Computed surface energy and mean nearest-neighbour distance, films with (111) faces

Listed below are 7 films with (111) faces with their surface energy and mean nearest-neighbour distance. All values were calculated with PET-OMat-S, using UPET.

```
crystal     crystal structure    film  surface energy (J/m²)  mean nearest-neighbour distance (Å)
Nb(111)                   bcc  12.3 Å                  2.244                                2.744
Pd(111)                   fcc   4.5 Å                  1.319                                2.773
AuPd3(111)         Cu3Au type   9.1 Å                  1.199                                2.815
CuAu3(111)         Cu3Au type   9.2 Å                  0.792                                2.793
Mg2Ge(111)       antifluorite  14.7 Å                  0.562                                2.751
In2Au(111)       antifluorite   3.8 Å                  0.405                                2.835
Rb2S(111)        antifluorite   9.0 Å                  0.146                                3.398
```

On the whole, the mean nearest-neighbour distance is smaller where the surface energy is higher. AuPd3(111) and Mg2Ge(111) are an exception. The surface energy of AuPd3(111), 1.199 J/m², exceeds that of Mg2Ge(111), 0.562 J/m², yet the mean nearest-neighbour distance of AuPd3(111) is larger: 2.815 Å against 2.751 Å. Nb(111) has the highest surface energy in the table, at 2.244 J/m², and Rb2S(111) the lowest, at 0.146 J/m².